For this table we took 7 crystals that contain germanium and ran PET-OMat-S calculations in UPET 0.3.1 to get their mean nearest-neighbour distance and shear modulus. Mean atomic mass was taken straight from the formula rather than from the calculations.

```
crystal,structure,mean nearest-neighbour distance (Å),mean atomic mass (u),shear modulus (GPa)
TlGeI3,cubic perovskite,3.207,131.54,9.94
TiNiWMoGe8,Pm,2.581,80.62,65.06
SiGe3Pb4C8,I-4m2,2.061,73.18,88.75
Si2Ge7Sn,Imm2,2.473,68.33,41.31
Si5Ge4Sn3,P31m,2.493,65.59,38.59
Si4GeSn,P3m1,2.406,50.61,45.41
SiGeC14,Imm2,1.598,16.80,279.30
```

For shear modulus, the range ran from 9.94 GPa for TlGeI3 up to 279.30 GPa for SiGeC14. There was a rough trend the other way round: a larger mean nearest-neighbour distance tended to come with a lower shear modulus. One exception was TiNiWMoGe8 against Si2Ge7Sn. TiNiWMoGe8 had the larger mean nearest-neighbour distance (2.581 Å against 2.473 Å), yet its shear modulus was higher, 65.06 GPa against 41.31 GPa.